### Crystals that contain arsenic and their calculated formation energy, static permittivity and longitudinal speed of sound

For this numerical experiment the formation energy, static permittivity and longitudinal speed of sound of 12 crystals that contain arsenic were calculated with PBE, using VASP, and the results are collected in the following table.

\begin{tabular}{lrrrr}
\hline
crystal & structure & formation energy (eV/atom) & static relative permittivity & longitudinal speed of sound (km/s) \\
\hline
BAs & wurtzite & -0.008 & 9.8 & 7.7 \\
Al5AsP4 & I-4 & -0.600 & 10.7 & 7.3 \\
Al3AsP2 & I-4m2 & -0.576 & 10.8 & 7.0 \\
Al5GaAsP5 & Pmm2 & -0.567 & 11.0 & 7.1 \\
Al7As5P2 & R3m & -0.522 & 11.2 & 6.2 \\
Al4As3P & Amm2 & -0.517 & 11.3 & 6.2 \\
Al2Ga3AsP4 & Imm2 & -0.484 & 12.4 & 6.2 \\
CaMg2As2 & P-3m1 & -0.946 & 16.3 & 5.4 \\
K2Ca2AsP & P4mm & -0.828 & 16.5 & 4.1 \\
BaMg2As2 & P-3m1 & -0.948 & 16.8 & 4.7 \\
LaScAs2O8 & I-4m2 & -2.246 & 20.7 & 5.9 \\
Li3As & Fm-3m & -0.702 & 22.2 & 5.5 \\
\hline
\end{tabular}

Of all the crystals listed, BAs shows the highest longitudinal speed of sound (7.7 km/s) and K2Ca2AsP the lowest (4.1 km/s). The static permittivity and the longitudinal speed of sound broadly move in opposite directions, so that crystals whose static permittivity is higher usually have a lower longitudinal speed of sound. Not all crystals follow the trend, as Li3As and K2Ca2AsP show. The static permittivity is higher for Li3As (22.2 versus 16.5), but the longitudinal speed of sound of Li3As, 5.5 km/s, is higher than that of K2Ca2AsP, 4.1 km/s. The 6 crystals that contain aluminium have a mean longitudinal speed of sound of 6.7 km/s, while the remaining crystals average 5.5 km/s.